Effective electron mass and mean nearest-neighbour distance for crystals that contain gallium

The table below lists the effective electron mass and mean nearest-neighbour distance of 18 crystals that contain gallium, calculated with PBE in CP2K. From the formula alone follows the mean atomic mass, so this column is not a calculated result.

| crystal | structure | electron mass (mₑ) | mean nearest-neighbour distance (Å) | mean atomic mass (u) |
|---|---|---|---|---|
| Ga4InP5 | R3m | 0.08 | 2.404 | 55 |
| LuYGaN3 | Imm2 | 0.33 | 2.274 | 63 |
| Sc2GaN3 | P-3m1 | 0.41 | 2.210 | 34 |
| Y2GaN3 | I4/mmm | 0.27 | 2.207 | 48 |
| Y5GaN6 | Cm | 0.28 | 2.204 | 50 |
| Y2GaN3 | Cm | 0.28 | 2.114 | 48 |
| Sc2GaInO6 | P-3m1 | 0.29 | 2.085 | 37 |
| GaB3P4 | P-43m | 0.25 | 2.060 | 28 |
| ScGaInN3 | Pm | 0.20 | 2.049 | 45 |
| AlGaBi2O6 | R3 | 0.51 | 2.020 | 61 |
| AlGaIn2N4 | Pm | 0.09 | 1.986 | 48 |
| ScAlGaInO6 | R3 | 0.33 | 1.977 | 35 |
| GaAlN2 | P-4m2 | 0.24 | 1.923 | 31 |
| GaAlN2 | P-6m2 | 0.20 | 1.921 | 31 |
| Ga3InO6 | Cm | 0.20 | 1.918 | 42 |
| ScAlGa2O6 | Cm | 0.33 | 1.916 | 31 |
| Al2GaN3 | P6_3mc | 0.28 | 1.916 | 28 |
| Al2GaN3 | Cm | 0.28 | 1.913 | 28 |

Of all entries, Ga4InP5 has the largest mean nearest-neighbour distance (2.404 Å) and Al2GaN3 (Cm) the smallest (1.913 Å). In general, a higher mean atomic mass goes with a larger mean nearest-neighbour distance in this table, though not in every case. One case against the tendency: AlGaBi2O6, with a higher mean atomic mass than Sc2GaN3 (61 u against 34 u), has a mean nearest-neighbour distance of 2.020 Å, which is smaller than the 2.210 Å of Sc2GaN3.